Here we collect calculated values of the transverse speed of sound, shear modulus and maximum zone-centre phonon frequency without LO shift for 9 crystals that contain oxygen. Every value comes from PBEsol calculations run in the unnamed code.

<table>
<tr><th>crystal</th><th>transverse speed of sound (km/s)</th><th>shear modulus (GPa)</th><th>max. phonon at Γ, no LO shift (cm⁻¹)</th></tr>
<tr><td>Y3NbO7 (Cmcm)</td><td>4.0</td><td>87</td><td>893.79</td></tr>
<tr><td>Y2ScAlO6 (C2/m)</td><td>3.9</td><td>77</td><td>723.72</td></tr>
<tr><td>Sc3O (P6_322)</td><td>3.8</td><td>52</td><td>362.42</td></tr>
<tr><td>La2ScInO6 (P2_1/c)</td><td>3.2</td><td>69</td><td>627.78</td></tr>
<tr><td>Lu3NbO7 (Cmcm)</td><td>3.2</td><td>90</td><td>909.89</td></tr>
<tr><td>Lu2ScAlO6 (C2/m)</td><td>3.0</td><td>72</td><td>722.19</td></tr>
<tr><td>BaSO4 (Cmcm)</td><td>2.1</td><td>17</td><td>1100.61</td></tr>
<tr><td>AmRbO2F2 (R-3m)</td><td>2.0</td><td>25</td><td>750.69</td></tr>
<tr><td>Ba3InO (Pm-3m)</td><td>1.8</td><td>18</td><td>145.48</td></tr>
</table>

We find no clear pattern linking the maximum zone-centre phonon frequency without LO shift to the shear modulus in this set. The maximum zone-centre phonon frequency without LO shift ranges from 145.48 cm⁻¹ for Ba3InO up to 1100.61 cm⁻¹ for BaSO4.